We calculate the formation energy and effective electron mass of 12 crystals that contain phosphorus with PBE, using GPAW, and collect the results in the table below. The mean atomic mass is not a result of the calculations. It follows directly from the formula.

| crystal | mean atomic mass (u) | formation energy (eV/atom) | electron mass (mₑ) |
|---|---|---|---|
| Ag2P2TeS5 (Cm) | 57 | -0.11 | 1.72 |
| KSiSn2P3 (Pmc2_1) | 57 | -0.21 | 0.45 |
| Zn2Ge2AsP3 (C2) | 55 | -0.21 | 0.07 |
| GaIn2P3 (I-4m2) | 65 | -0.29 | 0.06 |
| ScAl2BP4 (P3m1) | 29 | -0.40 | 0.25 |
| Cs4Sb3AsP2 (Cm) | 103 | -0.40 | 0.66 |
| RuAsP (Pmn2_1) | 69 | -0.49 | 0.76 |
| K3NbAg6P2S12 (I222) | 54 | -0.56 | 0.46 |
| ScAlP2 (P3m1) | 33 | -0.76 | 0.79 |
| Ba3ZnP2S (P4/mmm) | 82 | -1.22 | 0.43 |
| Y4P2Se3 (P-43m) | 73 | -1.23 | 0.21 |
| Al2AsPO8 (I-4) | 24 | -2.24 | 0.76 |

The effective electron mass and the mean atomic mass show no clear relation in this table. Split the table into the 3 crystals that contain sulfur and the rest. The mean effective electron mass is 0.87 mₑ in the first group and 0.45 mₑ in the second.